Calculations with r2SCAN in VASP gave the minimum direct gap, surface energy and ionisation energy of the 7 films that contain hafnium in this table.

| crystal | crystal structure | film | minimum direct gap (eV) | surface energy (J/m²) | ionisation energy (eV) |
|---|---|---|---|---|---|
| SrHfSb2(11-20) | R-3m | 8.4 Å | 0.364 | 0.771 | 3.881 |
| HfSiC2(11-20) | R3m | 8.2 Å | 1.087 | 1.641 | 3.840 |
| HfSe2(001) | P2_1/c | 13.2 Å | 1.375 | 0.660 | 5.629 |
| HfGeO4(010) | Cmmm | 9.9 Å | 1.485 | 1.516 | 7.279 |
| HfTiO4(100) | Pmma | 3.9 Å | 3.404 | 0.883 | 7.402 |
| ZrHfO4(100) | Cmmm | 13.7 Å | 4.192 | 1.125 | 7.699 |
| Sc2HfGeO7(010) | Cm | 13.2 Å | 4.421 | 1.302 | 6.918 |

The largest minimum direct gap belongs to Sc2HfGeO7(010), at 4.421 eV, and the smallest minimum direct gap to SrHfSb2(11-20), at 0.364 eV. Where the minimum direct gap is larger, the ionisation energy tends to be higher as well. An exception: Sc2HfGeO7(010) has a larger minimum direct gap than HfTiO4(100) (4.421 eV against 3.404 eV), and still its ionisation energy of 6.918 eV is lower than that of HfTiO4(100), 7.402 eV.